The table below gives maximum shift of a host atom, defect formation energy and outward shift of the neighbours for 13 point defects in crystals that contain silicon. All values were obtained from PET-OMat-S calculations carried out in UPET.

| crystal | crystal structure | defect | max. shift of a host atom (Å) | defect formation energy (eV) | mean outward shift of neighbours (Å) |
|---|---|---|---|---|---|
| SiGe | Pm | Si vacancy (site 3 of 4), cell of 31 atoms | 2.0 | 2.5 | −0.537 |
| Si3Ge2 | R3m | Ge vacancy (site 1 of 4), cell of 39 atoms | 0.5 | 3.3 | −0.257 |
| Si5C | P-6m2 | C vacancy, cell of 35 atoms | 1.6 | 1.0 | −0.222 |
| Si11Ge | Pmm2 | Si vacancy (site 6 of 7), cell of 23 atoms | 0.4 | 3.6 | −0.203 |
| Ni3PtSi4 | Pmc2_1 | Ni vacancy (site 1 of 3), cell of 31 atoms | 0.3 | 2.0 | −0.154 |
| NiSi | P2_13 | Ni vacancy, cell of 31 atoms | 0.2 | 1.1 | −0.081 |
| Si13Ge3 | R3m | Si-on-Ge antisite (site 3 of 3), cell of 32 atoms | 0.0 | 0.0 | −0.034 |
| YAlSi | Cmcm | Al-on-Y antisite, cell of 36 atoms | 0.1 | 2.9 | −0.029 |
| Si2AsP | – | P-on-As antisite (site 2 of 3), sheet, cell of 36 atoms | 0.0 | −0.2 | −0.023 |
| Mn3Si | Fm-3m | Mn-on-Si antisite, cell of 32 atoms | 0.0 | 0.3 | −0.007 |
| TaWSi4 | Cmmm | Si vacancy (next to 5 Si, 3 Ta and 2 W), cell of 35 atoms | 0.1 | 2.6 | −0.003 |
| V2Mo8Si3Ge3 | C2 | Ge-on-Si antisite (next to 2 Ge and 8 Mo), cell of 32 atoms | 0.0 | 0.9 | 0.031 |
| CoNiSi4 | R-3m | Co-on-Si antisite (4-fold site), cell of 24 atoms | 0.1 | 0.9 | 0.055 |

In general, the maximum shift of a host atom is smaller where the outward shift of the neighbours is larger, with some exceptions. An example that departs from the trend is the Si vacancy in TaWSi4. Its outward shift of the neighbours of −0.003 Å lies above the −0.034 Å of the Si-on-Ge antisite in Si13Ge3, yet its maximum shift of a host atom is larger: 0.1 Å against 0.0 Å.

A further exception is found for the Co-on-Si antisite in CoNiSi4 and the P-on-As antisite in Si2AsP: the Co-on-Si antisite in CoNiSi4 has the larger outward shift of the neighbours (0.055 Å against −0.023 Å), yet its maximum shift of a host atom of 0.1 Å is larger than the value of 0.0 Å for the P-on-As antisite in Si2AsP. Taking only the 5 crystals that contain germanium, the mean outward shift of the neighbours comes to −0.200 Å. Over all other entries it is −0.058 Å.